Films with (110) faces and their calculated surface energy and mean nearest-neighbour distance

The following table holds calculated values. It gives the surface energy and mean nearest-neighbour distance for 9 films with (110) faces. The calculations used MACE-MPA-0 in MACE.

```
crystal       crystal structure    film  surface energy (J/m²)  mean nearest-neighbour distance (Å)
In(110)                     bcc   5.4 Å                  0.359                               3.2934
ScP(110)              rock salt  11.3 Å                  1.519                               2.6085
AlRu(110)             CsCl type   6.3 Å                  2.270                               2.5783
InP(110)            zinc blende  12.6 Å                  0.564                               2.5501
Cu(110)                     fcc   5.0 Å                  1.518                               2.5036
ScVSi4(110)                F222   6.3 Å                  1.735                               2.4717
InN(110)              rock salt   9.9 Å                  1.456                               2.2873
BeCo2Si(110)            Heusler   7.5 Å                  2.149                               2.2753
YScN2(110)               P4/mmm   9.5 Å                  1.000                               2.2368
```

Sorting these crystals by surface energy gives no clear pattern in the mean nearest-neighbour distance.